The table below lists the volume per atom and density of 10 crystals that contain silicon, as calculated with PET-OMAD-S+D3(BJ) in UPET. The column for mean atomic mass requires no calculation, since it is determined by the formula.

```
crystal             volume per atom (Å³)  density (g/cm³)  mean atomic mass (u)
Mg2SiSe4 (spinel)                 21.194              4.4                    56
MgSiO3 (Pbcn)                     10.601              3.1                    20
ZrHf3Si4Se4 (I4mm)                17.047              8.6                    88
Ru2SiGe (P2_1)                    13.025              9.7                    76
Si2N2O (Cmc2_1)                   11.758              2.8                    20
SiSeS (Pc)                        21.903              3.5                    46
Si3GeO8 (Pmmm)                     8.143              4.8                    24
Si3As2O9 (P6_3/m)                 12.847              3.5                    27
SiGe3O8 (C2/m)                     8.891              5.8                    31
Cr2MoSi6 (C222)                   11.807              5.8                    41
```

Among all entries, the volume per atom is largest for SiSeS, with 21.903 Å³, and smallest for Si3GeO8, with 8.143 Å³. On the whole, mean atomic mass and volume per atom move in the same direction across the table, although individual crystals depart from this. ZrHf3Si4Se4 and SiSeS form an exception: the higher mean atomic mass belongs to ZrHf3Si4Se4 (88 u, compared with 46 u), whereas its volume per atom (17.047 Å³) is smaller than that of SiSeS (21.903 Å³). Taking separately the 3 crystals that contain selenium, one obtains a mean volume per atom of 20.048 Å³. The other crystals give a mean of 11.010 Å³.